A table of minimum direct gaps for crystals that contain scandium

For 10 crystals that contain scandium, the minimum direct gaps were calculated with LDA. The calculations were done in GPAW. The table shows the results. These calculations start from structures that had already been relaxed with rev-vdW-DF2. Unlike the other values, the mean atomic mass is not a result of the calculations. It is taken from the formula.

| crystal | structure | mean atomic mass (u) | minimum direct gap (eV) |
|---|---|---|---|
| ScGeSb3Te7 | P3m1 | 115 | 0.43 |
| Sc2Ge2S5 | P-3m1 | 44 | 0.89 |
| Sc4PbTe7 | P-3m1 | 107 | 0.85 |
| ScBN2 | P3m1 | 21 | 2.26 |
| Sc2Ge2Te5 | P-3m1 | 97 | 0.81 |
| ScInAsCl | R3m | 68 | 1.47 |
| ScB7N8 | Amm2 | 15 | 1.66 |
| ScGe2SbSe5 | P3m1 | 79 | 0.64 |
| ScGe2BiS5 | P3m1 | 62 | 0.88 |
| Sc2GeSb2Se7 | P-3m1 | 80 | 0.43 |

I split the table into two groups. The 6 crystals that contain germanium have a mean minimum direct gap of 0.68 eV. For the rest, the mean is 1.56 eV. In most cases, a higher mean atomic mass goes with a smaller minimum direct gap. One exception can be seen when Sc4PbTe7 is compared with ScGe2SbSe5. Sc4PbTe7 has the higher mean atomic mass, 107 u against 79 u. But its minimum direct gap is larger, 0.85 eV against 0.64 eV.